Table of minimum direct gap, effective electron mass and effective hole mass for crystals that contain zinc

We calculated the minimum direct gap, effective electron mass and effective hole mass of 12 crystals that contain zinc with r2SCAN, using the unnamed plane-wave code, and collected the results in the table below. The geometries come from an earlier relaxation with PBEsol.

| crystal | minimum direct gap (eV) | electron mass (mₑ) | hole mass (mₑ) |
|---|---|---|---|
| V2ZnO6 (C2) | 3.0 | 3.7 | 2.5 |
| Mg3Zn2O5 (R-3m) | 3.1 | 0.4 | 1.2 |
| Zn4Cd3SnO8 (Cm) | 1.5 | 0.8 | 1.0 |
| ZnSn5O6 (Cm) | 1.1 | 0.6 | 1.0 |
| MgZn4O5 (R3m) | 1.5 | 0.2 | 0.7 |
| CdZnS2 (P3m1) | 1.8 | 0.2 | 0.6 |
| Zn4CdS5 (R3m) | 2.2 | 0.2 | 0.6 |
| Zn2CdHgS4 (P3m1) | 1.3 | 0.1 | 0.4 |
| ZnCdSe2 (P3m1) | 1.3 | 0.1 | 0.4 |
| ThZnSe3 (Cmcm) | 1.2 | 0.3 | 0.3 |
| Zn5Te3S2 (R3m) | 0.8 | 0.2 | 0.3 |
| ZnPb6S7 (R-3m) | 0.6 | 0.3 | 0.1 |

On the whole, the minimum direct gap goes up with the effective hole mass: where the effective hole mass is larger, the minimum direct gap is mostly larger too. One exception is ZnSn5O6 compared with CdZnS2: ZnSn5O6 has the larger effective hole mass of the two (1.0 mₑ against 0.6 mₑ), yet its minimum direct gap is smaller (1.1 eV against 1.8 eV). If we take only the 5 crystals that contain oxygen, the mean minimum direct gap is 2.0 eV. For the rest it is 1.3 eV.